For 6 phosphorus-doped crystals, the maximum atomic spin moment and gap between filled and empty levels were calculated with PBE. The calculations were run in GPAW 26.7.0, and the results are collected in the table. Prior to these calculations, the structures were relaxed with PBEsol.

| crystal | crystal structure | defect | max. spin moment of an atom (μB) | gap between filled and empty levels (eV) |
|---|---|---|---|---|
| Si3GeO8 | Cmmm | P-doped, cell of 24 atoms | 0.3 | 0.84 |
| SiO2 | P4_2/mnm | P-doped, cell of 24 atoms | 0.3 | 0.84 |
| Cs3AlO3 | P2_1/c | P-doped, cell of 28 atoms | 0.3 | 0.54 |
| MgTa2O6 | Pmn2_1 | P-doped, cell of 36 atoms | 0.2 | 0.41 |
| SnS2 | Fd-3m | P-doped, cell of 24 atoms | 0.2 | 0.02 |
| LiC | Immm | P-doped, cell of 32 atoms | 0.1 | 0.00 |

A tendency can be seen for the gap between filled and empty levels to be larger in crystals whose maximum atomic spin moment is larger.